This table covers 9 crystals of three elements. The basal-plane lattice thermal conductivity at 300 K and mean nearest-neighbour distance shown for each were calculated with PBEsol, with VASP 6.6.1 as the code.

| crystal | basal-plane lattice thermal conductivity at 300 K (W/(m K)) | mean nearest-neighbour distance (Å) |
|---|---|---|
| Ge2SiN4 (R3m) | 43.2 | 1.87 |
| Al3InAs4 (I-42m) | 22.4 | 2.48 |
| YTlS2 (R-3m) | 2.5 | 2.84 |
| NaSrAs (P-62m) | 2.2 | 3.06 |
| Rb2PdCl4 (P4/mmm) | 0.5 | 2.59 |
| MgZn4Te5 (I-4m2) | 12.8 | 2.65 |
| CdZnS2 (P6_3mc) | 10.0 | 2.37 |
| Ga3AlN4 (I-42m) | 114.1 | 1.91 |
| In3BiP2 (I-4m2) | 5.4 | 2.63 |

On the whole, the basal-plane lattice thermal conductivity at 300 K goes down as the mean nearest-neighbour distance goes up: where the mean nearest-neighbour distance is larger, the basal-plane lattice thermal conductivity at 300 K is mostly lower. The trend does not hold for YTlS2 and Rb2PdCl4. The mean nearest-neighbour distance is 2.84 Å for YTlS2 and 2.59 Å for Rb2PdCl4, while the basal-plane lattice thermal conductivity at 300 K is 2.5 W/(m K) for YTlS2, which is higher than the 0.5 W/(m K) of Rb2PdCl4.